**A table of effective electron mass and band gap for crystals that contain aluminium**

Below you will find 8 crystals that contain aluminium. Their effective electron mass and band gap were calculated with SCAN, and VASP was the program used. One detail to keep in mind is that the crystal structures were relaxed with PBE before these calculations were made. Unlike the other columns, the mean atomic mass comes from the formula alone, not from the calculations.

| crystal | structure | electron mass (mₑ) | mean atomic mass (u) | band gap (eV) |
|---|---|---|---|---|
| Al5Sb4P | R3m | 0.16 | 65.29 | 0.5 |
| Al2SbAs | R3m | 0.11 | 62.66 | 0.7 |
| AlGaWO6 | P-42_1m | 0.79 | 41.84 | 1.7 |
| ScAl2GaIn2N6 | Cm | 0.22 | 40.19 | 1.8 |
| Al2GaInO6 | Cm | 0.30 | 33.45 | 2.5 |
| ScAlGaInO6 | Cm | 0.35 | 35.25 | 3.1 |
| La3AlO6 | R-3 | 1.70 | 53.97 | 4.4 |
| LuAl2GaO6 | R3 | 0.38 | 39.47 | 4.4 |

Next, compare effective electron mass and band gap. In this table, a larger effective electron mass usually goes along with a larger band gap. Looking closely, AlGaWO6 and Al2GaInO6 do not fit the pattern. The effective electron mass is 0.79 mₑ for AlGaWO6 and 0.30 mₑ for Al2GaInO6, while the band gap is 1.7 eV for AlGaWO6 and 2.5 eV for Al2GaInO6, so the band gap of AlGaWO6 is smaller. The 5 crystals that contain oxygen have a mean band gap of 3.2 eV. For the others, the mean is 1.0 eV. Whether all of these crystals can be made is not something these calculations show. Some of them exist only on paper.